The table covers 10 crystals that contain chromium. Each row gives Fermi velocity, net spin moment per atom and density of states near the Fermi level as calculated with SCAN, using VASP 6.6.1. I relaxed the crystal structures beforehand with PBEsol, a different method from the one behind these values.

| crystal | mean Fermi velocity (×10⁵ m/s) | net moment per atom (μB) | DOS within 0.2 eV of the Fermi level (states/eV per atom) |
|---|---|---|---|
| CrSb (NiAs type) | 5.1 | 1.51 | 0.43 |
| VCrBi2 (P-3m1) | 3.8 | 1.25 | 0.41 |
| MgCrO2 (P4/mmm) | 4.0 | 0.78 | 0.23 |
| ScCrGa2 (P4/mmm) | 3.1 | 0.73 | 0.70 |
| TiCrCN (R3m) | 4.0 | 0.61 | 0.35 |
| CrFeAsP (P3m1) | 4.2 | 0.60 | 0.44 |
| CrWN2 (P3m1) | 3.3 | 0.49 | 0.31 |
| CrWN2 (P-6m2) | 2.5 | 0.43 | 0.60 |
| CrAlRu2 (Heusler) | 1.9 | 0.28 | 0.86 |
| CrAlFe2 (Heusler) | 1.6 | 0.25 | 0.62 |

CrAlFe2 has the smallest net spin moment per atom, 0.25 μB, and CrSb the largest, 1.51 μB. As a rule, though not a strict one, a crystal with a higher Fermi velocity also has a larger net spin moment per atom. Compare CrFeAsP with VCrBi2. The Fermi velocity is 4.2 ×10⁵ m/s for CrFeAsP and 3.8 ×10⁵ m/s for VCrBi2. The net spin moment per atom is 0.60 μB and 1.25 μB. So CrFeAsP has the higher Fermi velocity and yet the smaller net spin moment per atom.